### Overview of volume per atom, band gap, density and formation energy in crystals that contain barium

Each row below is one of 11 crystals that contain barium, with its volume per atom, band gap, density and formation energy as calculated by VASP using PBE.

\begin{tabular}{lrrrr}
\hline
crystal & volume per atom (Å³) & band gap (eV) & density (g/cm³) & formation energy (eV/atom) \\
\hline
Ba2Sr2ZrHf3O12 (P-1) & 14.4 & 3.7 & 7.3 & -3.3752 \\
BaSrZrTiO6 (F-43m) & 13.7 & 2.4 & 5.6 & -3.2160 \\
Ba3Zr2SnO9 (P4/mmm) & 15.0 & 2.3 & 6.3 & -2.9287 \\
BaHfMn2O6 (R3) & 12.8 & 0.7 & 6.8 & -2.3924 \\
Ba2LiReO6 (Fm-3m) & 13.7 & 1.8 & 6.8 & -2.3569 \\
Ba2H3NO6 (P-62m) & 13.9 & 2.8 & 3.9 & -1.5502 \\
BaPtO2 (R-3m) & 24.1 & 0.0 & 6.3 & -1.3877 \\
BaSiN2 (Cmce) & 15.7 & 2.9 & 5.1 & -1.1306 \\
Ba2TaPS6 (R-3) & 23.1 & 0.6 & 4.9 & -1.0928 \\
BaZrNi8Sn2 (Cmmm) & 15.9 & 0.0 & 8.2 & -0.1501 \\
BaLi2 (P6/mmm) & 37.6 & 0.0 & 2.2 & 0.0518 \\
\hline
\end{tabular}

On the whole, formation energy and band gap move in opposite directions here: a higher formation energy usually comes with a smaller band gap. An example that goes the other way: the formation energy of BaSiN2 (−1.1306 eV/atom) is higher than that of BaHfMn2O6 (−2.3924 eV/atom), and still BaSiN2 has a larger band gap, 2.9 eV compared with 0.7 eV.

With PBE, calculated band gaps usually come out smaller than those from measurements.